A table of volume per atom and density for crystals of space group Pm-3m

To get a feel for how such data can be read, we start from a table of 10 crystals of space group Pm-3m. Their volume per atom and density were calculated with PBEsol+D3(BJ) in VASP. One column needs no calculation at all: the mean atomic mass comes straight from the formula of each crystal.

```
crystal  volume per atom (Å³)  mean atomic mass (u)  density (g/cm³)
LaRh3C                  14.39                 91.93             10.6
Mn3SnN                  10.91                 59.51              9.1
Au                      18.86                196.97             17.3
Ga                      17.95                 69.72              6.5
As                      18.78                 74.92              6.6
Se                      21.03                 78.97              6.2
P                       13.70                 30.97              3.8
Sb                      27.79                121.76              7.3
Sr3SnO                  25.44                 79.51              5.2
B                        6.52                 10.81              2.8
```

There is a clear trend between the volume per atom and the mean atomic mass. On the whole, the crystals with a larger volume per atom also show a higher mean atomic mass. An exception can be found in As and LaRh3C. With 18.78 Å³, As has a larger volume per atom than LaRh3C with 14.39 Å³, yet its mean atomic mass (74.92 u) is lower than the mean atomic mass of LaRh3C (91.93 u). If we sort the table by volume per atom, Sb comes out on top with 27.79 Å³, and B sits at the bottom with 6.52 Å³.